## Results: lattice parameter a and band gap of crystals with the cubic perovskite structure

This section reports the lattice parameter a and band gap of 11 crystals with the cubic perovskite structure. The values were calculated with ABINIT, using PBE.

```
crystal  a (Å)  band gap (eV)
CsCaF3    4.58          6.895
CsCaCl3   5.47          5.318
CsCaBr3   5.77          4.391
CsSrI3    6.47          3.616
LiZnF3    4.02          3.368
LiTaO3    3.95          2.411
PbZrO3    4.19          2.324
CsHgF3    4.67          0.645
RbGeI3    5.99          0.579
KTaSe3    5.12          0.000
MgTaO3    3.99          0.000
```

The lattice parameters a range from 3.95 Å for LiTaO3 to 6.47 Å for CsSrI3. When the band gap is compared with the lattice parameter a across the table, no systematic trend emerges.